Please find below the mean nearest-neighbour distance, density and Poisson's ratio of 12 crystals of space group P4/mmm that contain oxygen, which I calculated with MACE-MPA-0 in MACE 0.3.16.

| crystal | mean nearest-neighbour distance (Å) | density (g/cm³) | Poisson's ratio |
|---|---|---|---|
| LuMgNO | 2.2160 | 8.0 | 0.193 |
| LiMg6InO8 | 2.0922 | 4.1 | 0.229 |
| AlFeBi2O6 | 2.0690 | 8.6 | 0.230 |
| La2AlFeO6 | 2.0746 | 6.5 | 0.258 |
| La2AlNiO6 | 2.0703 | 6.7 | 0.265 |
| LiAgO | 2.0998 | 5.9 | 0.268 |
| TiPbSO2 | 2.2476 | 6.8 | 0.270 |
| SrZrSeO2 | 2.4124 | 4.9 | 0.281 |
| TiPbSeO2 | 2.2884 | 7.3 | 0.283 |
| Sr2HfRuO6 | 2.1899 | 6.8 | 0.293 |
| Zr2CO | 2.3159 | 6.9 | 0.301 |
| TiPbTeO2 | 2.3774 | 7.3 | 0.306 |

The Poisson's ratio and the mean nearest-neighbour distance tend to rise together: crystals with a higher Poisson's ratio mostly show a larger mean nearest-neighbour distance. For La2AlNiO6 and LuMgNO the tendency is reversed. The Poisson's ratio is 0.265 for La2AlNiO6 and 0.193 for LuMgNO, while the mean nearest-neighbour distance is 2.0703 Å and 2.2160 Å, so that the mean nearest-neighbour distance of La2AlNiO6 is smaller despite its higher Poisson's ratio.